Calculated maximum atomic spin moment, degree of spin polarisation near the Fermi level and density of states near the Fermi level of crystals that contain cobalt

For 12 crystals that contain cobalt I calculated the maximum atomic spin moment, degree of spin polarisation near the Fermi level and density of states near the Fermi level with r2SCAN, using VASP 6.6.1, and the following table sets out the results. For the structures I relied on a prior relaxation with PBE, a separate method from the one behind these numbers. The column with the mean atomic mass needs no calculation, since the formula already fixes it.

| crystal | structure | mean atomic mass (u) | max. spin moment of an atom (μB) | degree of spin polarisation (%) | DOS within 0.2 eV of the Fermi level (states/eV per atom) |
|---|---|---|---|---|---|
| Mn2CoPd | P4/mmm | 68.8 | 3.73 | 20.78 | 0.3 |
| AlCo3 | P-3m1 | 50.9 | 2.00 | 49.30 | 0.6 |
| MnFe5Co4 | P4/mmm | 57.0 | 3.03 | 11.72 | 0.4 |
| FeCo | R-3m | 57.4 | 2.81 | 66.94 | 0.8 |
| CoNi3B2 | Fmm2 | 42.8 | 1.34 | 16.38 | 0.6 |
| Co7Ir3 | P3m1 | 98.9 | 2.08 | 44.17 | 0.8 |
| InCoAu2Bi | P3m1 | 155.3 | 2.09 | 34.83 | 0.6 |
| MnCoNi3Pt3 | P-4m2 | 109.4 | 3.96 | 53.40 | 0.6 |
| Fe2Co4SiPb | R-3m | 72.8 | 3.03 | 28.62 | 0.5 |
| Al3CoNiIr | P4mm | 65.1 | 0.85 | 20.08 | 0.3 |
| InCoAu2Sb | P3m1 | 137.9 | 2.05 | 47.52 | 0.6 |
| Fe4Co3Ni | Cmmm | 57.4 | 3.06 | 65.50 | 0.8 |

If we sort the table by degree of spin polarisation near the Fermi level, MnFe5Co4 comes at one end with 11.72 % and FeCo at the other with 66.94 %. On the whole, crystals with a higher degree of spin polarisation near the Fermi level also have a higher density of states near the Fermi level, though the rule is not strict. Not every pair fits. For MnCoNi3Pt3 and Co7Ir3 the degree of spin polarisation near the Fermi level is 53.40 % and 44.17 %, the density of states near the Fermi level 0.6 states/eV per atom and 0.8 states/eV per atom, so MnCoNi3Pt3 has the lower density of states near the Fermi level in spite of its higher degree of spin polarisation near the Fermi level.

Calculations of this kind leave open whether each of these crystals can be made. A few exist only on paper.